For a first look at crystals of space group Pmn2_1 that contain oxygen, the table shows the volumes per atom of 10 of them, as calculated with PET-OMAD-S in UPET. The mean atomic mass in the table is not a result of the calculations. It follows directly from the chemical formula.

```
crystal,volume per atom (Å³),mean atomic mass (u)
AlHO2,7.011,15.00
GaHO2,7.851,25.68
InHO2,9.937,36.96
ZrGeO4,11.050,37.98
MgCdSn2O6,11.600,47.01
HfWO4,11.797,71.05
TaVO5,12.873,44.56
NbVO5,12.994,31.98
ZnCdO2,13.711,52.45
HfTiO4,18.488,48.39
```

Crystals with a higher mean atomic mass mostly have a larger volume per atom as well. The trend is not followed by MgCdSn2O6 and NbVO5. The mean atomic mass of MgCdSn2O6 is higher (47.01 u, against 31.98 u for NbVO5), while the volume per atom of MgCdSn2O6, at 11.600 Å³, is smaller than the 12.994 Å³ of NbVO5. The 3 crystals that contain hydrogen have a mean volume per atom of 8.266 Å³. For the others, the mean is 13.216 Å³.